The table lists the minimum direct gap, electron affinity and surface energy of 17 films that contain oxygen, which we calculate with PBEsol in GPAW.

```
crystal,crystal structure,film,minimum direct gap (eV),electron affinity (eV),surface energy (J/m²)
InCuO2(11-20),R-3m,9.9 Å,0.287,4.34,0.97
Sr4As2O(100),I4/mmm,9.6 Å,0.517,2.10,0.72
AuBiO3(010),Ama2,13.2 Å,1.061,4.66,0.56
NaAgO2(100),C2/m,5.6 Å,1.101,4.79,0.25
MgPbO2(100),P4/nmm,8.0 Å,1.784,3.16,0.75
NaLaO2(11-20),R-3m,5.5 Å,1.850,1.53,1.20
GeO2(100),P4_2/mnm,11.1 Å,1.976,6.40,1.11
HfWN2O2(010),Pc,10.1 Å,2.136,5.13,0.57
TiO2(001),Pbcn,12.2 Å,2.465,4.44,1.25
MgTa2O6(001),P4_2/mnm,18.4 Å,2.697,4.83,2.24
Sr2ZrTiO6(100),I4/m,11.2 Å,3.008,3.18,1.11
Lu2Si2O7(110),C2/m,5.3 Å,3.556,2.90,1.17
ZrHfO4(001),P2_1/c,10.7 Å,3.561,3.02,1.47
ZrO2(101),P4_2/nmc,11.8 Å,3.750,3.22,1.19
NbAlO4(100),C2/m,5.8 Å,3.844,3.91,0.70
ZrSiO4(100),I-4m2,3.7 Å,4.050,3.60,0.75
CaSO4(001),Cmcm,10.5 Å,6.183,1.61,0.36
```

CaSO4(001) gives the largest minimum direct gap, 6.183 eV. At the other end, InCuO2(11-20) gives 0.287 eV. We find no clear connection between the electron affinity and the minimum direct gap here. Averaging over the 4 crystals that contain zirconium, we obtain a minimum direct gap of 3.592 eV. The remaining crystals average 2.266 eV.